# The formation energy, mean nearest-neighbour distance and density of states near the Fermi level of crystals that contain molybdenum

This table collects calculated values of formation energy, mean nearest-neighbour distance and density of states near the Fermi level for 15 crystals that contain molybdenum. The calculations used WC as implemented in SIESTA 5.4.2.

```
crystal,structure,formation energy (eV/atom),mean nearest-neighbour distance (Å),DOS within 0.2 eV of the Fermi level (states/eV per atom)
ReMoO6,P4mm,-1.90,1.8518,0.2
WMoO5,I4mm,-1.98,1.8661,0.4
MoO2,P4_2/mnm,-2.05,1.9605,0.3
TiMoN,I4_1md,-1.09,2.0541,0.8
Ti2MoN3,P-3m1,-1.66,2.1113,0.5
WMoN2,P-3m1,-0.73,2.1709,0.4
ZrMo3N4,P2/m,-1.05,2.1769,0.4
Nb3Mo2CN4,Amm2,-1.13,2.2003,0.2
ZrNb2MoN4,P2/m,-1.33,2.2077,0.3
Hf2MoN3,P-3m1,-1.62,2.2096,0.4
Zr2MoN3,P-3m1,-1.59,2.2286,0.5
TiVMoSi6,P2,-0.59,2.5052,0.4
CoMoSi4,Cmmm,-0.25,2.5338,0.6
AlNi2Mo,Heusler,-0.21,2.5387,0.8
ZrTiMoSi6,P2,-0.60,2.5585,0.3
```

On the whole, the crystals with the larger mean nearest-neighbour distance are also those with the higher formation energy. The tendency does not hold for Zr2MoN3 and WMoN2. Although the mean nearest-neighbour distance is larger for Zr2MoN3, at 2.2286 Å compared with 2.1709 Å, its formation energy of -1.59 eV/atom is lower than the -0.73 eV/atom of WMoN2. The mean nearest-neighbour distance is largest for ZrTiMoSi6 (2.5585 Å). It is smallest for ReMoO6 (1.8518 Å).